For each of 12 point defects in crystals that contain aluminium, maximum gap near the Fermi level and maximum atomic spin moment are given. These were obtained with PBEsol, run in GPAW 26.7.0. Structures were relaxed beforehand with PBE, not with the method used here.

| crystal | crystal structure | defect | max. gap near the Fermi level (eV) | max. spin moment of an atom (μB) |
|---|---|---|---|---|
| Al2Ga2As3P | Cm | Ga-on-As antisite (site 3 of 3), cell of 32 atoms | 0.298 | 0.009 |
| AlGa2N3 | I-4m2 | N vacancy (next to 4 Ga), cell of 29 atoms | 1.980 | 0.059 |
| ScAlCl6 | R-3 | Hg-doped, cell of 32 atoms | 2.471 | 0.066 |
| Al2InN3 | Cmc2_1 | Hg-doped, cell of 36 atoms | 1.651 | 0.147 |
| Al5GaN6 | Cm | 5.56% C | 2.847 | 0.177 |
| AlP | zinc blende | Al-on-P antisite, cell of 32 atoms | 0.395 | 0.202 |
| Al2GaN3 | P3m1 | Al vacancy (site 2 of 4), cell of 47 atoms | 1.590 | 0.239 |
| AlGaIn2O6 | R3 | In vacancy (site 2 of 2), cell of 39 atoms | 1.870 | 0.265 |
| Al2Ga3InN6 | P3m1 | Ga vacancy (site 2 of 3), cell of 35 atoms | 0.501 | 0.268 |
| ScAlO3 | Cm | 25% Ti | 3.064 | 0.559 |
| YAl3O6 | C2/m | Al vacancy (5-fold site), cell of 29 atoms | 3.527 | 0.637 |
| AlCo2O4 | Imma | Zn-doped, cell of 28 atoms | 0.242 | 2.371 |

Of all entries, Zn-doped AlCo2O4 has the largest maximum atomic spin moment (2.371 μB) and the Ga-on-As antisite in Al2Ga2As3P the smallest (0.009 μB). No clear relation between the maximum atomic spin moment and the maximum gap near the Fermi level is seen in this table. The In vacancy in AlGaIn2O6 and the Ga vacancy in Al2Ga3InN6 have nearly the same maximum atomic spin moment (0.265 μB and 0.268 μB), but their maximum gap near the Fermi level differs clearly: 1.870 eV against 0.501 eV.